We calculated formation energy, density and volume per atom for 6 crystals of space group I4/mmm with MACE-MPA-0 in MACE 0.3.16, and the results are collected in the table below. Mean atomic mass is listed for reference only. It comes from the formula, not from the calculations.

```
crystal    formation energy (eV/atom)  density (g/cm³)  mean atomic mass (u)  volume per atom (Å³)
Co4Ni3                        -0.0014              8.9                    59                 10.93
Zr3Hf2O10                     -3.5341              7.8                    53                 11.22
Al3Cu                         -0.0233              4.0                    36                 15.11
ZrCo2Pt2                      -0.3443             12.4                   120                 16.06
TiGe2                         -0.2920              6.5                    64                 16.50
Nb3Au4                        -0.0697             14.1                   152                 17.92
```

Of all the crystals listed, Nb3Au4 has the largest volume per atom (17.92 Å³) and Co4Ni3 the smallest (10.93 Å³). In most cases a larger volume per atom goes along with a higher mean atomic mass. The trend breaks for Al3Cu and Co4Ni3. With 15.11 Å³ against 10.93 Å³, the volume per atom of Al3Cu is larger, while its mean atomic mass of 36 u is lower than the 59 u of Co4Ni3.